The table lists the maximum shift of a host atom, gap between filled and empty levels and outward shift of the neighbours of 13 selenium vacancies in crystals that contain sulfur, calculated with r2SCAN in VASP.

| crystal | crystal structure | defect | max. shift of a host atom (Å) | gap between filled and empty levels (eV) | mean outward shift of neighbours (Å) |
|---|---|---|---|---|---|
| Zn3SeS2 | P3m1 | Se vacancy (site 2 of 2), cell of 35 atoms | 0.46 | 2.0 | -0.4 |
| Zn2SeS | R3m | Se vacancy (site 2 of 2), cell of 31 atoms | 0.63 | 1.6 | -0.3 |
| ZnCd3Se2S2 | P3m1 | Se vacancy (next to 4 Cd), cell of 31 atoms | 0.58 | 1.5 | -0.2 |
| Ga2SeS | – | Se vacancy, sheet, cell of 35 atoms | 0.34 | 1.3 | -0.3 |
| GaInSeS | – | Se vacancy, sheet, cell of 35 atoms | 0.28 | 1.0 | -0.2 |
| Sn3Se2S4 | – | Se vacancy, sheet, cell of 26 atoms | 0.57 | 0.9 | 0.1 |
| Zn2HgSeS2 | P3m1 | Se vacancy (next to 1 Hg and 3 Zn), cell of 35 atoms | 1.64 | 0.5 | -0.2 |
| Pt2SnSe3S3 | – | Se vacancy (site 3 of 3), sheet, cell of 26 atoms | 0.21 | 0.4 | 0.1 |
| Pb5Se2S3 | R-3m | Se vacancy, cell of 29 atoms | 0.12 | 0.4 | -0.1 |
| Pb5Se3S2 | C2/m | Se vacancy (site 2 of 2), cell of 29 atoms | 0.10 | 0.4 | -0.1 |
| Sn4Se3S5 | R3m | Se vacancy, cell of 23 atoms | 0.61 | 0.2 | 0.1 |
| Pb2SeS | P4/mmm | Se vacancy, cell of 31 atoms | 0.11 | 0.0 | -0.1 |
| Pb4Se3S | P4/mmm | Se vacancy (site 1 of 2), cell of 31 atoms | 0.40 | 0.0 | -0.1 |

In general, the outward shift of the neighbours is smaller where the gap between filled and empty levels is larger. The Se vacancy in Sn3Se2S4 does not follow this tendency: its gap between filled and empty levels is larger than that of the Se vacancy in Pb2SeS (0.9 eV compared with 0.0 eV), yet its outward shift of the neighbours is larger (0.1 Å compared with -0.1 Å). Of the crystals in the table, 4 contain zinc. Their mean gap between filled and empty levels is 1.4 eV, while the others average 0.5 eV.